Here we collect 16 sheets that contain arsenic and list their mean nearest-neighbour distance and band gap. All values were calculated with LDA, using SIESTA.

```
crystal                form  mean nearest-neighbour distance (Å)  band gap (eV)
Sb3AsTe3Se3    single layer                                 2.81           0.46
BiAsTeSe2      single layer                                 2.80           0.93
As2Te3         single layer                                 2.74           0.69
Bi2SbAsTe3S3   single layer                                 2.72           0.80
As2Se3             3 layers                                 2.67           0.31
Bi2As2Te3S3    single layer                                 2.67           0.56
Cd2AsI         single layer                                 2.65           0.39
Zr2As2BrCl     single layer                                 2.64           1.06
Cd2AsBr        single layer                                 2.61           0.00
Cd2AsCl        single layer                                 2.58           0.00
HfTiAs2Br2     single layer                                 2.56           1.20
GeAs               2 layers                                 2.46           0.70
As4Se3S3       single layer                                 2.45           0.99
Ti2Tl2AsPSe10      2 layers                                 2.44           0.71
As2S3          single layer                                 2.40           1.01
As4Se3SO2      single layer                                 2.23           0.63
```

In this table there is no clear relation between band gap and mean nearest-neighbour distance. The largest mean nearest-neighbour distance in the table belongs to Sb3AsTe3Se3, at 2.81 Å, and the smallest to As4Se3SO2, at 2.23 Å.